We consider 13 crystals of three elements. Their elastic constant C33 and Young's modulus were calculated at the MACE-MPA-0 level with MACE 0.3.16 and are listed in the table.

```
crystal    structure  C33 (GPa)  Young's modulus (GPa)
Mn3CdTe4       P-3m1         55                   38.3
Zn3Te2S        I-4m2         65                   55.3
Ti3Fe3Sn2      P-6m2        154                   68.1
Zn4BeSe5         I-4         86                   76.5
Ga2PN          P-4m2        120                   92.9
Hf3V2Al3    P6_3/mcm        190                  112.9
MgZnO2          P3m1        174                  116.7
TiVGe2        P4/mmm        302                  126.1
NbGeC2          P3m1        315                  130.1
Al5Ni4Cu       P-6m2        296                  163.0
TiTaAl2       P4/mmm        204                  171.6
Zr4AlC3     P6_3/mmc        344                  308.3
NbVN2          P-3m1        565                  371.7
```

- A higher Young's modulus is mostly accompanied by a higher elastic constant C33 in this set, though not in every case.
- An example that departs from the trend is TiTaAl2. Its Young's modulus of 171.6 GPa lies above the 126.1 GPa of TiVGe2, yet its elastic constant C33 is lower: 204 GPa against 302 GPa.
- The values of the Young's modulus span a range between Mn3CdTe4, at 38.3 GPa, and NbVN2, at 371.7 GPa.